## Calculated substitution energy and density of states near the Fermi level of gold-doped crystals

The table lists 10 gold-doped crystals. For each, it gives the substitution energy and density of states near the Fermi level. The values were calculated with r2SCAN in GPAW 26.7.0.

| crystal | crystal structure | defect | substitution energy (eV) | DOS within 0.4 eV of the Fermi level (states/eV per atom) |
|---|---|---|---|---|
| LiPd2Ge | Heusler | Au-doped, cell of 32 atoms | 0.75 | 0.4 |
| Mg | fcc | Au-doped, cell of 27 atoms | −1.09 | 0.4 |
| NaZnSb | P4/nmm | Au-doped, cell of 24 atoms | 0.15 | 0.1 |
| Zr2Ag | I4/mmm | Au-doped, cell of 27 atoms | −1.10 | 0.7 |
| Li2AgSn | F-43m | Au-doped, cell of 32 atoms | −0.68 | 0.3 |
| HfPd2 | I4/mmm | Au-doped, cell of 27 atoms | −0.04 | 0.5 |
| SrCu2As2 | I4/mmm | Au-doped, cell of 25 atoms | 0.29 | 0.3 |
| CaMg3 | Fm-3m | Au-doped, cell of 32 atoms | −0.78 | 0.5 |
| CoNiSi4 | P4/mmm | Au-doped, cell of 24 atoms | 2.53 | 0.2 |
| Al2CuPt | P4mm | Au-doped, cell of 32 atoms | 1.10 | 0.3 |

Substitution energy and density of states near the Fermi level tended to move in opposite directions. A higher substitution energy usually came with a lower density of states near the Fermi level. The tendency failed for Au-doped Al2CuPt and Au-doped NaZnSb. Au-doped Al2CuPt had a higher substitution energy (1.10 eV against 0.15 eV). But its density of states near the Fermi level of 0.3 states/eV per atom was higher than the 0.1 states/eV per atom of Au-doped NaZnSb. Au-doped LiPd2Ge and Au-doped Li2AgSn also broke the trend. The substitution energy of Au-doped LiPd2Ge was 0.75 eV, and that of Au-doped Li2AgSn was −0.68 eV. So Au-doped LiPd2Ge had the higher substitution energy. Even so, its density of states near the Fermi level of 0.4 states/eV per atom was higher than the 0.3 states/eV per atom of Au-doped Li2AgSn. The substitution energy was highest for Au-doped CoNiSi4 (2.53 eV) and lowest for Au-doped Zr2Ag (−1.10 eV).